## Mean nearest-neighbour distance and surface energy across films with (11-20) faces that contain antimony

We calculate the mean nearest-neighbour distance and surface energy of 7 films with (11-20) faces that contain antimony with MACE-MPA-0, using MACE, and collect the results below.

| crystal | crystal structure | film | mean nearest-neighbour distance (Å) | surface energy (J/m²) |
|---|---|---|---|---|
| PdPtBiSb(11-20) | P3m1 | 8.4 Å | 2.69 | 0.6 |
| Ga4SbAsP2(11-20) | R3m | 4.0 Å | 2.40 | 0.5 |
| Ga3SbAs2(11-20) | P3m1 | 8.2 Å | 2.50 | 0.5 |
| Al2SbP(11-20) | P3m1 | 6.1 Å | 2.42 | 0.5 |
| AlGaSbAs(11-20) | P3m1 | 8.4 Å | 2.53 | 0.4 |
| In2SbP(11-20) | R3m | 8.8 Å | 2.62 | 0.4 |
| Ga2InB2Sb5(11-20) | R3m | 8.2 Å | 2.44 | 0.3 |

These results do not tie the surface energy to the mean nearest-neighbour distance in any consistent way. PdPtBiSb(11-20) tops the table in mean nearest-neighbour distance with 2.69 Å. Ga4SbAsP2(11-20) sits at the bottom with 2.40 Å.